The density, mean nearest-neighbour distance and formation energy of 14 crystals that contain tellurium were obtained from SevenNet-0+D3(BJ) calculations run in SevenNet, and the results are tabulated here. The mean atomic mass was taken from the formula and was not calculated.

| crystal | mean atomic mass (u) | density (g/cm³) | mean nearest-neighbour distance (Å) | formation energy (eV/atom) |
|---|---|---|---|---|
| Ga2BiSbTe6 (Pm) | 124 | 6.58 | 2.752 | -0.217 |
| SrLi3ScTe4 (P-43m) | 74 | 3.73 | 2.847 | -0.951 |
| Bi5AsTe5Se4 (P3m1) | 138 | 7.62 | 2.963 | -0.270 |
| ScSbTeSe2 (R3m) | 90 | 5.67 | 2.754 | -0.884 |
| Al2GaTl3TeSe5 (Cm) | 105 | 6.13 | 2.510 | -0.417 |
| W4Te3S5 (P3m1) | 107 | 8.87 | 2.522 | -0.628 |
| Bi3SbTe6 (Cm) | 151 | 7.62 | 3.067 | -0.225 |
| GaInTeSe (P3m1) | 98 | 5.48 | 2.632 | -0.377 |
| Sb2TeSe (P3m1) | 113 | 6.38 | 2.943 | -0.190 |
| Bi2Sb4Te7Se2 (Cm) | 130 | 7.01 | 2.985 | -0.219 |
| VCu3Te4 (P-43m) | 94 | 6.49 | 2.538 | -0.136 |
| Ga4Te2SeS (P3m1) | 81 | 5.11 | 2.480 | -0.440 |
| GaSbTeSe2 (R3m) | 95 | 6.21 | 2.720 | -0.306 |
| Zn5Pb2Te6S (R3m) | 110 | 5.92 | 2.665 | -0.366 |

The density ranged from 3.73 g/cm³ for SrLi3ScTe4 to 8.87 g/cm³ for W4Te3S5. In most cases, a higher density went with a higher mean atomic mass. VCu3Te4 and Zn5Pb2Te6S went against this. With a density of 6.49 g/cm³, VCu3Te4 exceeded Zn5Pb2Te6S, at 5.92 g/cm³, yet the mean atomic mass of VCu3Te4 was 94 u and thus lower than the 110 u of Zn5Pb2Te6S. For Zn5Pb2Te6S the volume per atom was 30.815 Å³, and for VCu3Te4 it was 24.045 Å³. This difference made Zn5Pb2Te6S the less dense of the two, even though its atoms were heavier. The values for W4Te3S5 and Ga2BiSbTe6 did not follow the tendency either. The density was 8.87 g/cm³ for W4Te3S5 and 6.58 g/cm³ for Ga2BiSbTe6, so it was higher for W4Te3S5, and yet the mean atomic mass of W4Te3S5, at 107 u, was lower than the 124 u of Ga2BiSbTe6. Compared with W4Te3S5, Ga2BiSbTe6 had heavier atoms but a larger volume per atom (31.202 Å³ against 19.941 Å³), and this made it the less dense of the two. Splitting the table into the 4 crystals that contain bismuth and the rest gave mean densities of 7.21 g/cm³ and 6.00 g/cm³.